This record gives calculated volume per atom, density and formation energy for 10 crystals that contain lithium. The calculations were run in SevenNet with SevenNet-0.

| crystal | structure | volume per atom (Å³) | density (g/cm³) | formation energy (eV/atom) |
|---|---|---|---|---|
| Li2Be2CS | P4mm | 9.9 | 2.123 | -0.525 |
| Li6AsPO8 | P23 | 10.4 | 2.753 | -2.081 |
| LiAlO2 | P3m1 | 10.4 | 2.628 | -2.528 |
| Li2ZrO3 | C2/c | 10.5 | 4.045 | -2.713 |
| LiNi | CsCl type | 10.7 | 5.078 | 0.092 |
| LiGaInCuO4 | P3m1 | 12.7 | 5.212 | -1.448 |
| SrLiAlF6 | P-31c | 13.3 | 3.274 | -3.561 |
| LiHS | Pmc2_1 | 16.1 | 1.371 | -0.789 |
| LiAl3 | Cu3Au type | 16.3 | 2.238 | -0.111 |
| Cs2LiInCl6 | R-3m | 29.7 | 3.358 | -1.738 |

Across these crystals, the density gave no useful indication of the formation energy. LiNi came out with the highest formation energy, 0.092 eV/atom. At the other end, SrLiAlF6 gave -3.561 eV/atom. These calculations did not establish whether every crystal listed could be made. Some of them existed only on paper.